### The band gaps of crystals of space group Imm2 as calculated

Calculations with HSE06@PBE in GPAW supply the band gaps of 12 crystals of space group Imm2, and the table collects the results. The structures used here were not relaxed with the same method but had been relaxed beforehand with PBEsol. Unlike the other columns, the mean atomic mass is not computed from the calculations. It is fixed by the formula alone.

```
crystal       band gap (eV)  mean atomic mass (u)
Mg4H5F3               5.628                    13
Si2GeSnO8             4.474                    31
Ge2N2O                4.118                    38
AlGaInN3              2.329                    42
Hf3Si3N8              2.590                    52
LuGaO3                5.089                    59
Al3SbAs2              1.651                    59
Ga3SbAsP              1.000                    73
Al4GaSb5              1.497                    79
Mg2HgSe3              2.090                    81
CsRbTl2BrCl5          1.275                    88
Zn2HgTe2Se            1.069                   111
```

If we order the crystals by band gap, we see that those with a larger band gap mostly have a lower mean atomic mass, though not in every case. LuGaO3 and AlGaInN3 run against this tendency. LuGaO3 has the larger band gap (5.089 eV against 2.329 eV), while its mean atomic mass of 59 u is higher than the 42 u of AlGaInN3. Mg2HgSe3 and Ga3SbAsP also do not follow the pattern, since Mg2HgSe3 has the larger band gap of the two, 2.090 eV to 1.000 eV, while its mean atomic mass of 81 u is higher than the 73 u of Ga3SbAsP. The 3 crystals that contain oxygen have a mean band gap of 4.560 eV, compared with 2.125 eV for the remaining ones.

It should be kept in mind that such calculations say nothing about whether every one of these crystals can be made. Some of them are known only on paper.